Below you will find 9 point defects in crystals that contain oxygen. Their maximum gap near the Fermi level, distance to the site's neighbours and change in volume per atom were calculated with PBEsol, and SIESTA was the program used.

```
crystal	crystal structure	defect	max. gap near the Fermi level (eV)	mean distance to neighbours (Å)	change in volume (%)
CaWO4	I4_1/a	Ti-doped, cell of 24 atoms	3.2	1.8486	-2.4
LaYNb2O8	C2	6.25% H	3.0	1.9025	-0.4
Ta2O5	Cmmm	5% H	2.2	1.9909	0.1
HfSi3O8	P2/m	12.5% N	0.8	1.9912	1.2
BiSbO4	Cmmm	N-doped, cell of 24 atoms	0.3	2.0247	-0.5
In2O3	R-3c	25% Sn	0.3	2.1902	2.5
LiScBi2O7	C2	7.14% N	0.4	2.2347	0.8
LuVO4	I4_1/a	6.25% Se	1.0	2.2673	6.2
BaZrO3	I4/mcm	8.33% Cl	2.8	2.4331	5.4
```

Next, compare change in volume per atom and distance to the site's neighbours. In this table, a larger change in volume per atom usually goes along with a larger distance to the site's neighbours. Not every pair follows it. Compare Ta2O5 with 5% H and N-doped BiSbO4: the change in volume per atom of Ta2O5 with 5% H is 0.1 %, that of N-doped BiSbO4 is -0.5 %, but for the distance to the site's neighbours we find 1.9909 Å for Ta2O5 with 5% H and 2.0247 Å for N-doped BiSbO4, so the distance to the site's neighbours of Ta2O5 with 5% H is smaller. The largest change in volume per atom belongs to LuVO4 with 6.25% Se, at 6.2 %. At the other end sits Ti-doped CaWO4, whose change in volume per atom of -2.4 % is the smallest in the table.